## Tabulated density and effective hole mass of crystals of space group P-6m2 that contain oxygen

For 7 crystals of space group P-6m2 that contain oxygen, the density and effective hole mass were calculated with r2SCAN in VASP 6.6.1. The results are given in the following table.

| crystal | density (g/cm³) | hole mass (mₑ) |
|---|---|---|
| NaCa4AsO3 | 2.427 | 2.492 |
| KCa4AsO3 | 2.480 | 2.296 |
| RbCa4AsO3 | 2.779 | 2.226 |
| CsCa4AsO3 | 3.037 | 2.128 |
| Sc2AlGaO6 | 4.369 | 1.201 |
| Y2ScAlO6 | 4.525 | 1.504 |
| BaSrPt2O6 | 7.991 | 1.892 |

As a rule, though not without exceptions, the crystals with the higher density are those with the smaller effective hole mass. This does not hold for BaSrPt2O6 and Sc2AlGaO6. The density is 7.991 g/cm³ for BaSrPt2O6 and 4.369 g/cm³ for Sc2AlGaO6, whereas the effective hole mass is 1.892 mₑ for BaSrPt2O6 and 1.201 mₑ for Sc2AlGaO6, so that the effective hole mass of BaSrPt2O6 is larger.